Calculations with PET-OMat-S in UPET 0.3.1 have now been completed for 10 crystals of space group Cmmm that contain nitrogen, and the table presents the resulting maximum zone-centre phonon frequency without LO shift and bulk modulus. The mean atomic mass listed in the table is not a result of the calculations but follows directly from the chemical formula. It remains outside the scope of such calculations to show whether all these crystals can be made, and some are known only on paper.

| crystal | mean atomic mass (u) | max. phonon at Γ, no LO shift (cm⁻¹) | bulk modulus (GPa) |
|---|---|---|---|
| ScZr2InN4 | 49.78 | 516 | 202.0 |
| Zr3MoN4 | 53.21 | 530 | 253.2 |
| Hf3MoN4 | 85.93 | 544 | 272.1 |
| HfTiN | 80.12 | 574 | 192.8 |
| Ti3MoN4 | 36.95 | 577 | 287.1 |
| YSc2InN4 | 43.71 | 599 | 167.6 |
| ZrHfV2N4 | 53.45 | 657 | 239.9 |
| YScAlN3 | 33.81 | 742 | 159.7 |
| VNCl | 33.47 | 763 | 119.1 |
| NbBrN | 62.27 | 772 | 116.0 |

The bulk modulus ranges from 116.0 GPa for NbBrN to 287.1 GPa for Ti3MoN4. Crystals with a higher maximum zone-centre phonon frequency without LO shift tend to have a lower bulk modulus, although the relation is not strict.

One departure from the trend concerns Ti3MoN4 and ScZr2InN4. With a maximum zone-centre phonon frequency without LO shift of 577 cm⁻¹, Ti3MoN4 lies above ScZr2InN4 at 516 cm⁻¹, but its bulk modulus, 287.1 GPa, is higher than that of ScZr2InN4, 202.0 GPa. An almost identical maximum zone-centre phonon frequency without LO shift, 574 cm⁻¹ for HfTiN and 577 cm⁻¹ for Ti3MoN4, does not lead to a similar bulk modulus. The values are 192.8 GPa and 287.1 GPa. The bulk modulus follows no uniform direction along the series Ti3MoN4 287.1 GPa, Zr3MoN4 253.2 GPa, Hf3MoN4 272.1 GPa, although only one element is replaced down its group. Averaged over the 3 crystals that contain molybdenum, the bulk modulus is 270.8 GPa. For the remaining crystals the mean is 171.0 GPa.